Band gap on the k-point mesh and maximum atomic spin moment of crystals that contain rubidium

For 12 crystals that contain rubidium I calculated the band gap on the k-point mesh and maximum atomic spin moment with r2SCAN, running the calculations in VASP 6.6.1. The table lists the results. All structures come from an earlier relaxation with PBE+U, and I used them as they were. Zero stands for any gap under 0.1 eV. The mean atomic mass is not a result of the calculations. It follows directly from each formula.

```
crystal     structure  gap on the k-point mesh (eV)  max. spin moment of an atom (μB)  mean atomic mass (u)
RbLiMnO2         C2/m                          1.98                              4.30                    36
RbFeF4           Pmmn                          2.28                              4.25                    36
Rb4Mn3O6          P-1                          0.33                              3.53                    46
Rb2MnCrF10     Pmc2_1                          0.81                              2.79                    33
Rb6Mn2O7       P2_1/c                          1.10                              2.60                    49
Rb4Cr2O5           Cm                          1.26                              2.55                    48
CsRbCrF6         Cmcm                          0.69                              1.96                    43
Cs2RbCrF7        Cmmm                          0.31                              1.96                    49
Rb2KVF6        I4/mmm                          1.01                              1.86                    37
Rb4V2O5        P2_1/c                          0.54                              1.78                    48
RbTlNiO2         Cccm                          0.00                              1.65                    76
Rb2KNi2O4        Cmcm                          0.18                              0.52                    43
```

As a rule, the band gap on the k-point mesh is larger where the maximum atomic spin moment is larger, though not in every case. Rb4Mn3O6 has a larger maximum atomic spin moment than Rb2KVF6 (3.53 μB against 1.86 μB), yet its band gap on the k-point mesh is smaller (0.33 eV against 1.01 eV). I see the same kind of exception for Rb2MnCrF10 and Rb4Cr2O5. With 2.79 μB, Rb2MnCrF10 has a larger maximum atomic spin moment than Rb4Cr2O5 with 2.55 μB, but its band gap on the k-point mesh of 0.81 eV is smaller than the 1.26 eV of Rb4Cr2O5. Of the crystals in the table, 4 contain manganese. Their mean maximum atomic spin moment is 3.30 μB, while the others average 2.07 μB.